Calculated density of states near the Fermi level and maximum atomic spin moment of point defects in crystals that contain chromium

Calculations with PBE in CP2K 2026.2 have given us the density of states near the Fermi level and maximum atomic spin moment of 6 point defects in crystals that contain chromium, which are set out in the table below. The structures used here were relaxed beforehand with PBEsol.

```
crystal,crystal structure,defect,DOS within 0.4 eV of the Fermi level (states/eV per atom),max. spin moment of an atom (μB)
TaCrO4,Cmmm,"W-doped, cell of 24 atoms",0.2,2.9
Nb3CrS6,P6_322,"Cr vacancy, cell of 39 atoms",0.3,3.1
CrO2,P4_2/mnm,"O interstitial, cell of 25 atoms",0.3,2.4
Cr2AgTe4,spinel,"Li-doped, cell of 28 atoms",0.3,3.4
LaCrAsS,P4/nmm,"La vacancy, cell of 31 atoms",0.4,3.5
CrFeRh2,I4/mmm,12.5% Ir,1.5,0.0
```

The largest maximum atomic spin moment in the table belongs to the La vacancy in LaCrAsS (3.5 μB), and the smallest to CrFeRh2 with 12.5% Ir (0.0 μB). Within this set, the density of states near the Fermi level does not follow the maximum atomic spin moment in any recognisable way.